The degree of spin polarisation near the Fermi level and maximum atomic spin moment in this table belong to 14 crystals of four elements and result from calculations with AM05 in Quantum ESPRESSO 7.5. All calculations use geometries relaxed beforehand with PBEsol.

| crystal | structure | degree of spin polarisation (%) | max. spin moment of an atom (μB) |
|---|---|---|---|
| Fe2CoCuB4 | Imm2 | 41.11 | 0.83 |
| SrCaRu2O6 | Imm2 | 5.28 | 0.65 |
| Hf3Co3SiGe2 | P-62m | 0.18 | 0.05 |
| Fe2CoNiB4 | Pm | 60.99 | 0.68 |
| Nb3Co3SiGe2 | P-62m | 2.44 | 0.41 |
| Co2PdPt3Si3 | Amm2 | 72.81 | 1.08 |
| TiVCN | P3m1 | 6.33 | 0.14 |
| La2ScFeSe6 | Fm-3m | 84.63 | 0.88 |
| FeRuBi2O6 | R3 | 39.18 | 3.38 |
| Fe2RuBiO6 | R3 | 82.53 | 3.37 |
| Ba2SrIrO6 | Fm-3m | 29.03 | 1.01 |
| MnCoTeSe | P3m1 | 19.21 | 3.31 |
| TaFePb2O6 | P4/mmm | 44.66 | 3.12 |
| Mn3Ni2PtSb3 | P3m1 | 89.91 | 3.60 |

The degree of spin polarisation near the Fermi level is highest for Mn3Ni2PtSb3, at 89.91 %, and lowest for Hf3Co3SiGe2, at 0.18 %. As the maximum atomic spin moment rises, the degree of spin polarisation near the Fermi level tends to rise too. FeRuBi2O6 and La2ScFeSe6 go against the tendency. The maximum atomic spin moment of FeRuBi2O6 is larger (3.38 μB, compared with 0.88 μB), and still its degree of spin polarisation near the Fermi level is lower: 39.18 % compared with 84.63 %. The 6 crystals that contain iron have a mean degree of spin polarisation near the Fermi level of 58.85 %. The others average 28.15 %. The maximum atomic spin moment is 3.38 μB for FeRuBi2O6 and 3.37 μB for Fe2RuBiO6, almost equal. The degree of spin polarisation near the Fermi level, however, is 39.18 % for FeRuBi2O6 and 82.53 % for Fe2RuBiO6. Not every crystal here is known to exist. Calculations of this kind do not show which ones can be made.